Density of states near the Fermi level and lattice parameter a computed for a set of crystals of space group Imm2 that contain copper

For this entry we calculated the density of states near the Fermi level and lattice parameter a of 6 crystals of space group Imm2 that contain copper, using LDA as implemented in GPAW 26.7.0.

```
crystal   DOS within 0.2 eV of the Fermi level (states/eV per atom)  a (Å)
AlNiCu                                                         0.45  2.683
AlCuPt                                                         0.28  2.762
SrCdCuO3                                                       0.12  3.281
SrCaCuO3                                                       0.11  3.320
SrCuPbO3                                                       0.12  3.462
BaSrCuO3                                                       0.11  3.609
```

Of all the entries, BaSrCuO3 has the largest lattice parameter a, at 3.609 Å, and AlNiCu has the smallest, at 2.683 Å. There is a rough trend in the table: a larger lattice parameter a mostly comes with a lower density of states near the Fermi level. For SrCuPbO3 and SrCaCuO3 the rule breaks down. The lattice parameter a is 3.462 Å for SrCuPbO3 and 3.320 Å for SrCaCuO3, while the density of states near the Fermi level is 0.12 states/eV per atom for SrCuPbO3 and 0.11 states/eV per atom for SrCaCuO3, so the density of states near the Fermi level of SrCuPbO3 is higher.